Each row is one of 18 point defects in crystals that contain nickel, with its calculated density of states near the Fermi level and maximum atomic spin moment. The method was PBEsol, and the program was the unnamed code.

```
crystal       crystal structure                                                       defect  DOS within 0.4 eV of the Fermi level (states/eV per atom)  max. spin moment of an atom (μB)
ZrNi2Si2                 I4/mmm                                   Co-doped, cell of 25 atoms                                                      0.626                               0.1
Co3NiB2                    Cmmm                                   Ga-doped, cell of 36 atoms                                                      0.933                               1.0
Fe3Ni4Pd3Pt2               P2/m                                   Au-doped, cell of 24 atoms                                                      0.930                               3.1
CoNi4Ru3                   P2/m                                   Cu-doped, cell of 32 atoms                                                      1.387                               1.8
AlNi3                Cu3Au type                                                       25% Ge                                                      0.923                               0.2
LaNiO3                     R-3c                                    Y-doped, cell of 40 atoms                                                      0.404                               0.0
Ti4NiRu5                 P4/mmm                                                        5% Fe                                                      0.723                               2.4
La3Ni2O6                 I4/mmm                                    S-doped, cell of 33 atoms                                                      0.533                               0.3
Cd2Co3Ni3N2                Pmmm                                                        25% O                                                      0.845                               1.0
Mn3Ni2Si                  Fd-3m                                 Ni vacancy, cell of 23 atoms                                                      0.831                               3.2
Ni4PdPt2                    R3m                                                     6.25% Al                                                      1.394                               0.8
CoNiRu2                    Pmmm                                                       25% Fe                                                      1.330                               2.3
MnZnNi6                  P4/mmm                                   Al-doped, cell of 32 atoms                                                      1.147                               3.0
MnNi2Sb                 Heusler                                   Sn-doped, cell of 32 atoms                                                      0.579                               3.4
Fe2Co3Ni3                  Pmmm                                   Au-doped, cell of 32 atoms                                                      0.863                               2.7
TiCdNi                    P-62m                                 Ti vacancy, cell of 26 atoms                                                      0.985                               0.1
Ni5Pd2Pt                 P4/mmm                                                     12.5% Fe                                                      1.395                               2.9
Mn2Ni3Pt3                  P4mm  Ni-on-Mn antisite (next to 8 Ni and 4 Pt), cell of 32 atoms                                                      1.032                               3.4
```

The density of states near the Fermi level of Ni4PdPt2 with 6.25% Al is 1.394 states/eV per atom, that of Ni5Pd2Pt with 12.5% Fe is 1.395 states/eV per atom, nearly the same. The maximum atomic spin moment is 0.8 μB for Ni4PdPt2 with 6.25% Al but 2.9 μB for Ni5Pd2Pt with 12.5% Fe. Density of states near the Fermi level and maximum atomic spin moment show no clear relation in this table. The 4 crystals that contain manganese have a mean maximum atomic spin moment of 3.2 μB. The others average 1.3 μB.